This table holds shear modulus, bulk modulus, Poisson's ratio and band gap for 17 crystals that contain selenium. The values come from PBEsol calculations in VASP 6.6.1.

```
crystal             structure  shear modulus (GPa)  bulk modulus (GPa)  Poisson's ratio  band gap (eV)
K4SeS                    R-3m                 9.31                18.7            0.287            2.2
CaMgSe2                P4/mmm                37.20                57.1            0.232            1.3
Li2Cu2TeSe               P4mm                20.67                49.1            0.316            0.7
Li4SeS                   R-3m                29.79                38.7            0.194            2.8
CaY2Te3Se                  Pm                24.20                37.9            0.236            0.3
Cd2TeSe                   R3m                14.54                45.9            0.357            0.1
GeSn2Te2Se2              C2/m                13.15                48.9            0.377            0.0
ZnCdSe4                P2_1/c                24.18                63.7            0.332            0.6
Zn3Te2Se                 Imm2                25.22                54.9            0.299            1.0
Rb6TeSe2                 Immm                 6.46                14.4            0.305            1.8
ZnCd4Se2S3               Imm2                18.80                59.8            0.358            0.7
KNaSe            half-Heusler                 7.85                20.6            0.332            2.0
KTaSe3       cubic perovskite                34.58                73.0            0.295            0.0
Ca4SeO3                 Pm-3m                57.68                81.6            0.214            2.6
Mg2TeSe                 P-4m2                13.07                41.6            0.358            1.9
InAgTeSe                 Pmm2                13.93                48.9            0.370            0.0
Sn4TeSe3                 Cmmm                29.48                53.2            0.266            0.0
```

Crystals with a higher shear modulus mostly have a lower Poisson's ratio. One exception: ZnCdSe4 has a higher shear modulus than K4SeS (24.18 GPa against 9.31 GPa), while its Poisson's ratio is higher (0.332 against 0.287). The tendency also fails for ZnCd4Se2S3 and Rb6TeSe2. Although the shear modulus of ZnCd4Se2S3 is higher (18.80 GPa against 6.46 GPa), its Poisson's ratio is higher (0.358 against 0.305 for Rb6TeSe2). Mean Poisson's ratio: 0.227 for the 3 crystals that contain calcium, 0.318 for the rest.